### Crystals that contain copper: calculated density, formation energy and band gap

For 15 crystals that contain copper, we calculated the density, formation energy and band gap with r2SCAN+D3(BJ)-ATM, using the unnamed code. The results are collected in the table below.

<table>
<tr><th>crystal</th><th>structure</th><th>density (g/cm³)</th><th>formation energy (eV/atom)</th><th>band gap (eV)</th></tr>
<tr><td>AlCu2Ag</td><td>P-6m2</td><td>6.869</td><td>0.252</td><td>0.00</td></tr>
<tr><td>InCu2Ag</td><td>P-6m2</td><td>8.299</td><td>0.222</td><td>0.00</td></tr>
<tr><td>Cu5Ag3</td><td>I4/mmm</td><td>9.795</td><td>0.143</td><td>0.00</td></tr>
<tr><td>CuIrW2</td><td>Pmm2</td><td>18.122</td><td>0.031</td><td>0.00</td></tr>
<tr><td>CuIrMo2</td><td>Pmm2</td><td>13.155</td><td>-0.046</td><td>0.00</td></tr>
<tr><td>Cu3Au4PdSn4</td><td>C2/m</td><td>11.936</td><td>-0.132</td><td>0.00</td></tr>
<tr><td>CuAg3O2</td><td>R-3m</td><td>7.086</td><td>-0.236</td><td>0.34</td></tr>
<tr><td>TaCuAg2Te4</td><td>P-42m</td><td>6.724</td><td>-0.259</td><td>1.32</td></tr>
<tr><td>InCuTe2</td><td>P-4m2</td><td>6.013</td><td>-0.340</td><td>0.36</td></tr>
<tr><td>Ga4Cu2P2SeS3</td><td>C2</td><td>4.575</td><td>-0.636</td><td>0.77</td></tr>
<tr><td>GaCuS2</td><td>I-42d</td><td>4.458</td><td>-0.770</td><td>1.31</td></tr>
<tr><td>Sr2ZnCu2S2O2</td><td>I4/mmm</td><td>5.521</td><td>-1.713</td><td>1.32</td></tr>
<tr><td>AlGaCu2O4</td><td>P-3m1</td><td>5.791</td><td>-1.904</td><td>1.75</td></tr>
<tr><td>KNaY4Cu2S8</td><td>Amm2</td><td>3.805</td><td>-1.985</td><td>1.15</td></tr>
<tr><td>LaCuO2</td><td>P6_3/mmc</td><td>5.419</td><td>-2.499</td><td>2.75</td></tr>
</table>

The density ranges from 3.805 g/cm³ for KNaY4Cu2S8 to 18.122 g/cm³ for CuIrW2. As a rule, though not without exceptions, the crystals with the higher densities also show the higher formation energies. CuIrMo2 runs against this trend. Its density is higher than that of AlCu2Ag (13.155 g/cm³ against 6.869 g/cm³), yet its formation energy is lower (-0.046 eV/atom against 0.252 eV/atom).